I computed the density and volume per atom for 8 crystals of two elements with PBE0, using VASP, and collect the results in the following table. I did not calculate the mean atomic mass. It is fixed by the chemical formula alone.

\begin{tabular}{lrrr}
\hline
crystal & density (g/cm³) & volume per atom (Å³) & mean atomic mass (u) \\
\hline
MgO (WC type) & 3.5 & 9.59 & 20.2 \\
AlAs (zinc blende) & 3.7 & 22.86 & 51.0 \\
AlN (rock salt) & 4.2 & 8.19 & 20.5 \\
GaAs (zinc blende) & 5.2 & 22.88 & 72.3 \\
InAs (zinc blende) & 5.6 & 28.37 & 94.9 \\
GaN (wurtzite) & 6.1 & 11.35 & 41.9 \\
HgSe (zinc blende) & 7.8 & 29.68 & 139.8 \\
PbTe (rock salt) & 8.1 & 34.42 & 167.4 \\
\hline
\end{tabular}

The density is highest for PbTe, with 8.1 g/cm³, and lowest for MgO, with 3.5 g/cm³. Crystals with a higher density mostly have a higher mean atomic mass as well. The tendency does not hold for GaN and GaAs: although the density of GaN (6.1 g/cm³) is higher than that of GaAs (5.2 g/cm³), the mean atomic mass of GaN (41.9 u) is lower than that of GaAs (72.3 u). I find GaAs less dense than GaN despite its heavier atoms. This follows from the room each atom occupies, 22.88 Å³ in GaAs against 11.35 Å³ in GaN. In the series AlAs 3.7 g/cm³, GaAs 5.2 g/cm³, InAs 5.6 g/cm³, one element moves down its group and the density increases every time.